Listed below are the volume per atom, band gap and density of 7 crystals of space group R-3c. All values were obtained from calculations with rev-vdW-DF2 in Quantum ESPRESSO.

| crystal | volume per atom (Å³) | band gap (eV) | density (g/cm³) |
|---|---|---|---|
| B2O3 | 10.1 | 4.644 | 2.30 |
| AlB2N3 | 10.4 | 2.871 | 2.42 |
| InB2N3 | 11.1 | 2.088 | 4.45 |
| IrTe6Cl3 | 29.5 | 0.965 | 5.98 |
| IrTe6I3 | 34.8 | 0.778 | 6.39 |
| ScB2N3 | 10.0 | 0.574 | 3.00 |
| B2SbN3 | 10.9 | 0.000 | 4.69 |

As a rule, the crystals with the larger volume per atom are also those with the higher density. An exception is found in B2O3 and ScB2N3: B2O3 has the larger volume per atom of the two (10.1 Å³ against 10.0 Å³), yet its density is lower than that of ScB2N3 (2.30 g/cm³ against 3.00 g/cm³). Density equals mean atomic mass over volume per atom. If the mass is given in u and the volume in Å³, a factor of 1.6605 converts the result to g/cm³. Taken together, the 4 crystals that contain nitrogen give a mean volume per atom of 10.6 Å³, the remaining ones a mean of 24.8 Å³.